# The band gap, surface energy and ionisation energy of films with (100) faces that contain phosphorus

Set out below are the band gap, surface energy and ionisation energy of 10 films with (100) faces that contain phosphorus. Every value was calculated with VASP, using PBEsol.

| crystal | crystal structure | film | band gap (eV) | surface energy (J/m²) | ionisation energy (eV) |
|---|---|---|---|---|---|
| AlIn2SbP2(100) | Imm2 | 4.2 Å | 1.369 | 0.523 | 5.1 |
| In5SbP4(100) | I-4m2 | 8.5 Å | 0.728 | 0.587 | 4.7 |
| Al2InAs2P(100) | I-4m2 | 4.1 Å | 1.528 | 0.626 | 5.3 |
| Al5As4P(100) | I-4m2 | 4.0 Å | 1.885 | 0.696 | 5.7 |
| Al2Ga2InP5(100) | Imm2 | 3.9 Å | 1.705 | 0.704 | 5.5 |
| AlGa2P3(100) | I-4m2 | 3.9 Å | 1.969 | 0.737 | 5.7 |
| AlIn2P3(100) | I-4m2 | 8.1 Å | 1.197 | 0.764 | 5.4 |
| Al4InAs2P3(100) | Imm2 | 8.0 Å | 1.074 | 0.824 | 5.4 |
| Al2AsP(100) | Pmn2_1 | 5.9 Å | 1.076 | 0.863 | 5.6 |
| TaPO5(100) | P4/nmm | 9.7 Å | 2.482 | 1.407 | 7.6 |

The band gap ranges from 0.728 eV for In5SbP4(100) to 2.482 eV for TaPO5(100). In most cases, the crystal with the larger band gap of a given pair is also the one with the higher ionisation energy. Compare Al2InAs2P(100) with Al2AsP(100). With 1.528 eV against 1.076 eV, Al2InAs2P(100) has a larger band gap, yet its ionisation energy of 5.3 eV is lower than the 5.6 eV of Al2AsP(100). If one separates the 6 crystals that contain indium from the others, the mean band gap is 1.267 eV in the first group and 1.853 eV in the second.